### Table of defect formation energy and density of states near the Fermi level for point defects in crystals that contain hafnium

The table lists defect formation energy and density of states near the Fermi level for 14 point defects in crystals that contain hafnium. All values were calculated at the PBEsol level with VASP 6.6.1.

```
crystal	crystal structure	defect	defect formation energy (eV)	DOS within 0.4 eV of the Fermi level (states/eV per atom)
Zr2HfN3	Cmcm	Zr-on-Hf antisite, cell of 24 atoms	0.00	0.3
HfTiNbC3	P3m1	Nb-on-Hf antisite, cell of 24 atoms	0.68	0.3
HfTiC2	P4/mmm	Ti vacancy, cell of 31 atoms	8.73	0.3
ZrHfN2	R-3m	N vacancy, cell of 27 atoms	3.56	0.3
HfTaNbC3	Imm2	C vacancy (site 3 of 3), cell of 29 atoms	0.66	0.3
ZrHfTaSe6	–	Se vacancy (next to 2 Hf and 1 Ta), sheet, cell of 26 atoms	2.95	0.4
HfNb3N4	Imm2	Nb vacancy (site 1 of 2), cell of 31 atoms	1.56	0.3
HfTi2N3	I4/mmm	N vacancy (next to 4 Hf and 2 Ti), cell of 29 atoms	3.44	0.4
MgHfFe2Re2	Pm	Re vacancy (site 3 of 4), cell of 35 atoms	1.85	0.9
Hf8N5	P-4m2	N vacancy (site 4 of 4), cell of 25 atoms	3.44	0.4
ZrHfTi2N4	Pmm2	Hf vacancy, cell of 31 atoms	4.13	0.3
HfNbCN	P-6m2	N vacancy, cell of 31 atoms	3.14	0.3
Hf3C2N	I4/mmm	C vacancy, cell of 29 atoms	1.53	0.2
ZrHfCN	P4/mmm	Hf vacancy, cell of 31 atoms	5.07	0.2
```

Of all entries, the Ti vacancy in HfTiC2 has the highest defect formation energy, 8.73 eV. The Zr-on-Hf antisite in Zr2HfN3 has the lowest one, 0.00 eV. The table shows no clear link between density of states near the Fermi level and defect formation energy. The 4 crystals that contain niobium have a mean defect formation energy of 1.51 eV. The others average 3.47 eV. No charged defects are considered. Each energy is for atoms exchanged with the pure elements.